The table below lists the band gaps of 6 crystals of space group R3 that contain germanium, calculated with PBE in GPAW with local orbitals. Unlike the other columns, the mean atomic mass is simply worked out from the formula.

```
crystal	band gap (eV)	mean atomic mass (u)
Co3PtSi3Ge	0.00	66
MgCdGe2O6	2.19	38
MgCdSiGeO6	2.74	33
CdCuGe2O6	0.00	42
ZnCdGe2O6	1.57	42
MgTi2GeO6	1.68	29
```

If we take only the 3 crystals that contain magnesium, the mean band gap is 2.20 eV, compared with 0.52 eV for the remaining ones. In most cases, the crystal with the larger band gap has the lower mean atomic mass. An example that does not fit is MgCdGe2O6, whose band gap (2.19 eV) is larger than that of MgTi2GeO6 (1.68 eV), although its mean atomic mass (38 u) is higher than that of MgTi2GeO6 (29 u).